# Calculated band gap, volume per atom and effective electron mass for crystals of space group Pnma that contain selenium

This table holds band gap, volume per atom and effective electron mass for 7 crystals of space group Pnma that contain selenium. The values come from r2SCAN calculations run in VASP. The column for mean atomic mass is taken from the formula, not from the calculations.

| crystal | band gap (eV) | volume per atom (Å³) | electron mass (mₑ) | mean atomic mass (u) |
|---|---|---|---|---|
| Sc2Se3 | 0.506 | 21.32 | 0.6 | 65 |
| Ga2Se3 | 1.595 | 25.89 | 1.2 | 75 |
| BiSeCl | 2.011 | 29.38 | 0.4 | 108 |
| LaLuSe3 | 2.240 | 27.56 | 1.1 | 110 |
| BiSeBr | 1.944 | 31.99 | 0.3 | 123 |
| Bi2Se3 | 1.265 | 29.71 | 0.3 | 131 |
| BiSeI | 1.874 | 35.07 | 0.3 | 138 |

- The volume per atom and the effective electron mass tend to move in opposite directions: a larger volume per atom usually comes with a smaller effective electron mass.
- The tendency does not hold for Ga2Se3 and Sc2Se3. The volume per atom of Ga2Se3 is larger, at 25.89 Å³ against 21.32 Å³, but its effective electron mass is larger: 1.2 mₑ against 0.6 mₑ.
- Of the crystals in the table, 4 contain bismuth. Their mean effective electron mass is 0.3 mₑ, and that of the others is 1.0 mₑ.